## Densities of states near the Fermi level of crystals that contain ruthenium

For 6 crystals that contain ruthenium, densities of states near the Fermi level were calculated with PBEsol using the unnamed code and are tabulated below. Structures were relaxed beforehand with PBE. The mean atomic mass requires no calculation, only the formula.

| crystal | structure | mean atomic mass (u) | DOS within 0.2 eV of the Fermi level (states/eV per atom) |
|---|---|---|---|
| CaLaRu2O6 | Fm-3m | 47.7 | 0.61 |
| IrRu3 | R-3m | 123.9 | 1.02 |
| BaLaRu2O6 | Fm-3m | 57.4 | 0.64 |
| NaLaRu2O6 | Fm-3m | 46.0 | 0.62 |
| Co3RuSi4 | R3 | 48.8 | 0.59 |
| Cu5Ru2 | R-3m | 74.3 | 0.88 |

On the whole, the density of states near the Fermi level is higher where the mean atomic mass is higher. Compared with NaLaRu2O6, Co3RuSi4 has the higher mean atomic mass (48.8 u against 46.0 u), yet its density of states near the Fermi level of 0.59 states/eV per atom is lower than the 0.62 states/eV per atom of NaLaRu2O6. The density of states near the Fermi level is highest for IrRu3 (1.02 states/eV per atom) and lowest for Co3RuSi4 (0.59 states/eV per atom). The 3 crystals that contain lanthanum have a mean density of states near the Fermi level of 0.62 states/eV per atom, the others one of 0.83 states/eV per atom. Some of these crystals exist only on paper, and calculations of this kind do not show which can be made.